For 8 lithium vacancies, the table gives the maximum shift of a host atom, defect formation energy and outward shift of the neighbours as calculated with PET-OMat-S using UPET.

| crystal | crystal structure | defect | max. shift of a host atom (Å) | defect formation energy (eV) | mean outward shift of neighbours (Å) |
|---|---|---|---|---|---|
| Li3Bi | P6_3/mmc | Li vacancy (9-fold site), cell of 23 atoms | 0.095 | 1.27 | -0.08 |
| Li4SiGeS6 | Cm | Li vacancy (site 1 of 2), cell of 35 atoms | 0.117 | 3.26 | -0.07 |
| BaLi2Ta2O7 | I4/mmm | Li vacancy, cell of 23 atoms | 0.118 | 4.36 | 0.12 |
| Li2HgI4 | P-42m | Li vacancy, cell of 27 atoms | 0.139 | 3.05 | -0.06 |
| LiAlH4 | I4_1/a | Li vacancy, cell of 59 atoms | 0.161 | 1.81 | 0.06 |
| Li2NbBiO6 | R3 | Li vacancy (3-fold site), cell of 39 atoms | 0.179 | 4.91 | 0.14 |
| LiTaO3 | R-3 | Li vacancy, cell of 39 atoms | 0.248 | 4.24 | 0.09 |
| LiGa | Fd-3m | Li vacancy, cell of 31 atoms | 0.489 | 0.07 | -0.25 |

Of the crystals listed, the Li vacancy in Li2NbBiO6 has the largest outward shift of the neighbours, at 0.14 Å, and the Li vacancy in LiGa the smallest, at -0.25 Å. The outward shift of the neighbours and the defect formation energy mostly rise together across the table. Compared with the Li vacancy in Li4SiGeS6, the Li vacancy in LiAlH4 has the larger outward shift of the neighbours (0.06 Å against -0.07 Å) and still the lower defect formation energy (1.81 eV against 3.26 eV). A mean outward shift of the neighbours of 0.12 Å holds for the 3 crystals that contain oxygen, and one of -0.08 Å for the others. All defects are treated as neutral. Their energies refer to atoms exchanged with the pure elements.